## Results for single layers: minimum direct gap and electron affinity

The table lists minimum direct gap and electron affinity for 7 single layers, calculated with PBEsol+D3 in SIESTA 5.4.2. The geometries are those relaxed beforehand with PBE+D3(BJ).

| crystal | minimum direct gap (eV) | electron affinity (eV) |
|---|---|---|
| GaS | 2.75 | 3.70 |
| AlB3P2N2 | 2.33 | 3.79 |
| GaTe | 1.91 | 3.70 |
| Sn3Se2S4 | 1.51 | 5.22 |
| BiSb5Te6Se3 | 1.00 | 4.28 |
| BiSbS3 | 0.97 | 5.20 |
| As2Se3 | 0.95 | 4.30 |

Of the crystals listed, 3 contain sulfur. Their mean electron affinity is 4.71 eV, that of the others 4.02 eV. Crystals with a larger electron affinity tend to have a smaller minimum direct gap. Compare Sn3Se2S4 with As2Se3: the electron affinity of Sn3Se2S4 is larger at 5.22 eV (against 4.30 eV), but its minimum direct gap of 1.51 eV is larger than the 0.95 eV of As2Se3.